For 7 crystals of space group P3m1, the band gaps were calculated with PBE, using FLEUR MaX-R8.1. The results are gathered in the table below. These calculations start from structures that had been relaxed with LDA, not with the method used for the values themselves. The column with the mean atomic mass is not calculated. Its values follow from the formula of each crystal.

| crystal | band gap (eV) | mean atomic mass (u) |
|---|---|---|
| MgZnSe2 | 1.82 | 62 |
| Al2GaP3 | 1.52 | 36 |
| MgCdSe2 | 1.50 | 74 |
| Ga2AsP | 0.99 | 61 |
| MgHgSe2 | 0.39 | 96 |
| HfTiTaN3 | 0.00 | 75 |
| HfMoCN | 0.00 | 75 |

The band gap and the mean atomic mass tend to move in opposite directions: where the band gap is larger, the mean atomic mass is mostly lower. The tendency is not without exceptions. Compare MgHgSe2 with HfTiTaN3: the band gap of MgHgSe2, 0.39 eV, is larger than the 0.00 eV of HfTiTaN3, and yet the mean atomic mass of MgHgSe2, 96 u, is higher than that of HfTiTaN3, 75 u. The series MgZnSe2 1.82 eV, MgCdSe2 1.50 eV, MgHgSe2 0.39 eV differs in a single element, taken further down the same group each time. Along it the band gap drops at every step.

Calculations with PBE usually give band gaps that are smaller than measured.